This table holds the calculated Fermi velocity and lattice parameter a of 12 crystals of the CdI2 type. The calculations were done in Quantum ESPRESSO at the LDA level. The mean atomic mass in the table is not a calculated result. It follows directly from the formula.

```json
[
  {"crystal": "IrTe2", "mean Fermi velocity (×10⁵ m/s)": 5.96, "mean atomic mass (u)": 149.1, "a (Å)": 3.93},
  {"crystal": "IrSe2", "mean Fermi velocity (×10⁵ m/s)": 4.66, "mean atomic mass (u)": 116.7, "a (Å)": 3.64},
  {"crystal": "NbTe2", "mean Fermi velocity (×10⁵ m/s)": 4.69, "mean atomic mass (u)": 116.0, "a (Å)": 3.63},
  {"crystal": "Cu2Au", "mean Fermi velocity (×10⁵ m/s)": 10.59, "mean atomic mass (u)": 108.0, "a (Å)": 2.71},
  {"crystal": "IrS2", "mean Fermi velocity (×10⁵ m/s)": 4.90, "mean atomic mass (u)": 85.4, "a (Å)": 3.48},
  {"crystal": "Ag2O", "mean Fermi velocity (×10⁵ m/s)": 4.04, "mean atomic mass (u)": 77.2, "a (Å)": 3.03},
  {"crystal": "Co2Pd", "mean Fermi velocity (×10⁵ m/s)": 3.92, "mean atomic mass (u)": 74.8, "a (Å)": 2.57},
  {"crystal": "BaSi2", "mean Fermi velocity (×10⁵ m/s)": 5.95, "mean atomic mass (u)": 64.5, "a (Å)": 4.01},
  {"crystal": "Fe2Ni", "mean Fermi velocity (×10⁵ m/s)": 2.55, "mean atomic mass (u)": 56.8, "a (Å)": 3.90},
  {"crystal": "Ge2O", "mean Fermi velocity (×10⁵ m/s)": 9.81, "mean atomic mass (u)": 53.8, "a (Å)": 2.88},
  {"crystal": "Sc2C", "mean Fermi velocity (×10⁵ m/s)": 2.08, "mean atomic mass (u)": 34.0, "a (Å)": 3.25},
  {"crystal": "CaSi2", "mean Fermi velocity (×10⁵ m/s)": 6.44, "mean atomic mass (u)": 32.1, "a (Å)": 3.84}
]
```

There is no clear connection between the lattice parameter a and the mean atomic mass of these crystals. Looking at the lattice parameter a column, the values range from 2.57 Å for Co2Pd up to 4.01 Å for BaSi2.

Along IrS2 3.48 Å, IrSe2 3.64 Å, IrTe2 3.93 Å, where one element is replaced by the next one down its group, the lattice parameter a goes up at each step. Compare IrTe2 and Fe2Ni: with a lattice parameter a of 3.93 Å and 3.90 Å, they are very close, yet the mean atomic mass is 149.1 u for one and 56.8 u for the other.